# Crystals that contain gallium: band gaps

The following table collects band gaps for 13 crystals that contain gallium. These are calculated values, obtained with LDA using GPAW. Before these calculations, the structures had been relaxed with another method, PBE. We should keep in mind that the mean atomic mass is taken from the formula. It is not a calculated result.

| crystal | structure | mean atomic mass (u) | band gap (eV) |
|---|---|---|---|
| Al3Ga3In2N8 | Pm | 39.49 | 1.022 |
| Ga2InP3 | Cmc2_1 | 57.86 | 0.856 |
| Ga2Ag2TeS3 | C2 | 72.37 | 0.499 |
| ScGa3O6 | Cm | 35.01 | 2.454 |
| Al2GaInN4 | Pm | 36.82 | 1.614 |
| YGa3N4 | P-6m2 | 44.26 | 0.000 |
| Ga6AsP5 | Pmm2 | 54.01 | 1.097 |
| Al2GaIn2Sb5 | Cm | 96.21 | 0.000 |
| BaAlGaTe4 | I222 | 106.35 | 0.825 |
| Ga3InAsP3 | Cm | 61.48 | 0.581 |
| Ga2SbP | P3m1 | 73.05 | 0.000 |
| Al2GaIn2P5 | Cm | 50.82 | 1.297 |
| ScAlGaBN4 | Aem2 | 26.06 | 2.688 |

If we compare the band gap with the mean atomic mass, we see a general tendency for a larger band gap to come with a lower mean atomic mass. An exception is BaAlGaTe4. Its band gap (0.825 eV) is larger than that of YGa3N4 (0.000 eV), while its mean atomic mass (106.35 u) is higher than that of YGa3N4 (44.26 u).